Fermi velocity and density of states near the Fermi level in a set of crystals of two elements

The table lists the Fermi velocity and density of states near the Fermi level of 8 crystals of two elements, calculated with v2-sregTM in VASP. Before these calculations, the structures were relaxed with a different method, PBEsol. The mean atomic mass in the table is not a calculated result but follows directly from the formula.

```
crystal,structure,mean atomic mass (u),mean Fermi velocity (×10⁵ m/s),DOS within 0.2 eV of the Fermi level (states/eV per atom)
MnNi,CsCl type,56.8,3.1,0.76
TiPt,P2_1/m,121.5,3.6,0.85
TiIr,Pmma,120.0,4.1,0.81
NiAg,P4/mmm,83.3,3.2,1.08
TiCu,Pmma,55.7,3.0,0.97
FeCo3,Cu3Au type,58.2,4.0,0.73
FeSe,NiAs type,67.4,3.0,1.00
HfSe,NiAs type,128.7,5.3,0.26
```

Crystals with a higher mean atomic mass mostly have a higher Fermi velocity as well. NiAg goes against this tendency: its mean atomic mass is higher than that of FeCo3 (83.3 u against 58.2 u), yet its Fermi velocity is lower (3.2 ×10⁵ m/s against 4.0 ×10⁵ m/s).